Calculated minimum direct gap, effective hole mass and effective electron mass of crystals of space group P3m1

For 6 crystals of space group P3m1, the minimum direct gap, effective hole mass and effective electron mass were calculated with WC using PySCF 2.15.1. The results are collected in the following table. Prior to these calculations, all structures had been relaxed using r2SCAN. Unlike the other columns, the mean atomic mass is not obtained from the calculations but from the composition.

| crystal | minimum direct gap (eV) | hole mass (mₑ) | mean atomic mass (u) | electron mass (mₑ) |
|---|---|---|---|---|
| B2PN | 1.03 | 0.3 | 16.7 | 0.396 |
| GaAlP2 | 1.73 | 0.3 | 39.7 | 0.356 |
| Al2InAsP2 | 1.62 | 0.2 | 50.9 | 0.334 |
| Al3SbAs2 | 0.34 | 0.3 | 58.8 | 0.188 |
| InBN2 | 0.92 | 0.4 | 38.4 | 0.179 |
| GaAlSb2 | 0.34 | 0.1 | 85.1 | 0.037 |

Crystals with a higher mean atomic mass tend to have a smaller effective hole mass. The tendency does not hold for Al3SbAs2 and Al2InAsP2. Although the mean atomic mass of Al3SbAs2 is higher (58.8 u, compared with 50.9 u), its effective hole mass of 0.3 mₑ is larger than the 0.2 mₑ of Al2InAsP2. Of the crystals in the table, InBN2 has the largest effective hole mass (0.4 mₑ) and GaAlSb2 the smallest (0.1 mₑ).